# Table of minimum direct gaps for crystals that contain sulfur

The following table gives minimum direct gaps for 13 crystals that contain sulfur, as calculated by GPAW 26.7.0 at the LDA level. The calculations use structures previously relaxed with rev-vdW-DF2. Mean atomic mass is derived from the formula, not from the calculations.

```
crystal     structure  minimum direct gap (eV)  mean atomic mass (u)
Zr2HfTiS8        P3m1                    0.352                    55
CrWS4           P-6m2                    0.518                    61
Sn2S3            Pnma                    0.492                    67
Ge3SnSe2S2       Imm2                    0.436                    70
ZrPbS4           P3m1                    0.563                    71
ZrPt2SnS8          P2                    1.200                    71
PdPtS4         P2_1/c                    0.874                    72
PtSnS4           P2/m                    1.106                    74
Sn2SeS           Amm2                    0.675                    87
Lu2S3            Pnma                    0.480                    89
Sn4Se3S          Pmm2                    0.281                    93
CdPbS2           P3m1                    1.302                    96
Hf2Se3S            Cm                    0.364                   104
```

Minimum direct gap ranges from 0.281 eV for Sn4Se3S to 1.302 eV for CdPbS2. In this table, minimum direct gap does not follow mean atomic mass in any clear way. Calculations like these do not establish that every listed crystal can be made. Some are known only on paper.